Listed: volume per atom, density and formation energy of 7 crystals that contain zirconium, computed with rSCAN in GPAW 26.7.0. Mean atomic masses are taken from the formulas, not from the calculations.

| crystal | structure | volume per atom (Å³) | density (g/cm³) | formation energy (eV/atom) | mean atomic mass (u) |
|---|---|---|---|---|---|
| ZrC | rock salt | 12.969 | 6.609 | −1.075 | 51.6 |
| ZrO2 | P4_2/nmc | 11.207 | 6.086 | −3.761 | 41.1 |
| Ba4Zr2HfTiO12 | I4mm | 14.227 | 6.712 | −3.548 | 57.5 |
| SrZrAl2O6 | I-42m | 10.139 | 5.385 | −3.300 | 32.9 |
| ZrH2 | fluorite | 9.138 | 5.648 | −0.660 | 31.1 |
| ZrSeO | half-Heusler | 17.597 | 5.857 | −1.679 | 62.1 |
| ZrO2 | fluorite | 10.871 | 6.274 | −3.725 | 41.1 |

Of all entries, ZrSeO has the largest volume per atom (17.597 Å³) and ZrH2 the smallest (9.138 Å³). A higher mean atomic mass mostly goes with a larger volume per atom here.